The table below gives the minimum optical phonon frequency, mean nearest-neighbour distance, maximum zone-centre phonon frequency without LO shift and transverse speed of sound of 11 crystals of space group Pmm2, calculated with PET-OMat-S in UPET 0.3.1.

```
crystal      min. optical phonon at Γ (cm⁻¹)  mean nearest-neighbour distance (Å)  max. phonon at Γ, no LO shift (cm⁻¹)  transverse speed of sound (km/s)
In3Cu4Sn                                46.5                                2.630                                 187.3                              1.82
Cu2AgIr                                 85.5                                2.639                                 222.9                              2.01
Fe2Ni3Pt3                               81.2                                2.531                                 241.4                              2.48
Ni3Pd2PtRu2                             98.1                                2.615                                 225.9                              2.61
AlGaInAs3                               41.4                                2.527                                 361.0                              2.62
PtIrW2                                  97.6                                2.755                                 185.2                              2.80
Fe2Ni4PdPt                             104.5                                2.538                                 255.0                              2.80
Si5Sn3                                  48.1                                2.491                                 425.8                              2.93
MnFe2Co3Ni6                            114.5                                2.477                                 279.4                              3.18
TiWO5                                   36.0                                1.864                                 959.5                              3.54
MnIrB4                                 171.4                                1.893                                 909.8                              3.98
```

The transverse speed of sound and the mean nearest-neighbour distance tend to move in opposite directions: crystals with a higher transverse speed of sound mostly show a smaller mean nearest-neighbour distance. For PtIrW2 and Fe2Ni3Pt3 the tendency is reversed. The transverse speed of sound is 2.80 km/s for PtIrW2 and 2.48 km/s for Fe2Ni3Pt3, while the mean nearest-neighbour distance is 2.755 Å and 2.531 Å, so that the mean nearest-neighbour distance of PtIrW2 is larger despite its higher transverse speed of sound. I should add that these calculations say nothing about whether every one of these crystals can be made. Some are known only on paper.